The values in the following table, the distance to the site's neighbours, density of states near the Fermi level and change in volume per atom of 7 point defects in crystals that contain vanadium, were obtained from PBEsol calculations in Quantum ESPRESSO.

| crystal | crystal structure | defect | mean distance to neighbours (Å) | DOS within 0.4 eV of the Fermi level (states/eV per atom) | change in volume (%) |
|---|---|---|---|---|---|
| HfV2 | cubic Laves | 12.5% W | 2.9584 | 1.728 | -1.645 |
| Hf2Ta2VC5 | R3m | 20% N | 2.2592 | 0.303 | -1.001 |
| V3Co | Pm-3n | Fe-doped, cell of 32 atoms | 2.5570 | 0.937 | 0.088 |
| VWCN | R3m | 25% O | 2.2752 | 0.513 | 1.313 |
| V | bcc | Pb-doped, cell of 54 atoms | 2.7582 | 1.469 | 1.733 |
| V2AlC | P6_3/mmc | 25% Cl | 2.4925 | 0.661 | 4.593 |
| Ti3VC2N2 | R3m | 25% S | 2.4923 | 0.456 | 6.086 |

The distance to the site's neighbours and the density of states near the Fermi level largely go together: a larger distance to the site's neighbours usually comes with a higher density of states near the Fermi level. Ti3VC2N2 with 25% S and VWCN with 25% O provide a counterexample. The distance to the site's neighbours of Ti3VC2N2 with 25% S is larger (2.4923 Å against 2.2752 Å), but the density of states near the Fermi level of Ti3VC2N2 with 25% S is lower (0.456 states/eV per atom against 0.513 states/eV per atom).